# Survey of crystals of four elements with respect to volume per atom, bulk modulus, Poisson's ratio and transverse speed of sound

This section reports calculated volume per atom, bulk modulus, Poisson's ratio and transverse speed of sound for 8 crystals of four elements. All values were obtained with PET-MAD-S 1.6 as implemented in UPET 0.3.1.

| crystal | volume per atom (Å³) | bulk modulus (GPa) | Poisson's ratio | transverse speed of sound (km/s) |
|---|---|---|---|---|
| AlGaW2B2 (Amm2) | 11.456 | 255.5 | 0.247 | 3.6 |
| Hf2NbVN4 (P-1) | 10.848 | 247.8 | 0.272 | 3.5 |
| Ga5AsP3N (Cm) | 18.594 | 87.4 | 0.237 | 3.4 |
| Al5SbAs2P2 (Imm2) | 23.124 | 68.2 | 0.258 | 3.4 |
| Zn2CdHgS4 (Cm) | 22.520 | 63.5 | 0.353 | 2.0 |
| ZnSnAsP (I2_12_12_1) | 23.947 | 61.9 | 0.258 | 2.7 |
| Mg2Zn2HgSe5 (I-4m2) | 25.468 | 52.2 | 0.326 | 2.0 |
| In4BiSbP2 (Cm) | 30.827 | 48.4 | 0.306 | 1.9 |

In general, the volume per atom is smaller where the bulk modulus is higher, with some exceptions. One departure from the trend concerns AlGaW2B2 and Hf2NbVN4. With a bulk modulus of 255.5 GPa, AlGaW2B2 lies above Hf2NbVN4 at 247.8 GPa, but its volume per atom, 11.456 Å³, is larger than that of Hf2NbVN4, 10.848 Å³.